Point defects in crystals that contain palladium: change in volume per atom and distance to the site's neighbours

This section collects change in volume per atom and distance to the site's neighbours for 6 point defects in crystals that contain palladium. The values are results of LDA calculations carried out with VASP.

| crystal | crystal structure | defect | change in volume (%) | mean distance to neighbours (Å) |
|---|---|---|---|---|
| CoPdO2 | R-3m | 14.3% Fe | 0.21 | 1.876 |
| PdPt3Si4 | Pm | 8.33% Co, +1.5% biaxial strain in the (010) plane | -1.22 | 2.574 |
| NiPd | R-3m | 25% Al | 2.10 | 2.614 |
| Cu3Pd2 | P4/mmm | 8.33% Au | 2.60 | 2.668 |
| PdPt | R-3m | Li-doped, cell of 32 atoms | -0.63 | 2.695 |
| AuPd | R-3m | Zn-doped, cell of 32 atoms | -0.77 | 2.750 |

The distance to the site's neighbours ranges from 1.876 Å for CoPdO2 with 14.3% Fe to 2.750 Å for Zn-doped AuPd. Comparing the distance to the site's neighbours with the change in volume per atom across the table reveals no consistent pattern. Although Cu3Pd2 with 8.33% Au and Li-doped PdPt are very close in distance to the site's neighbours, at 2.668 Å and 2.695 Å, their values of the change in volume per atom, 2.60 % and -0.63 %, are clearly apart.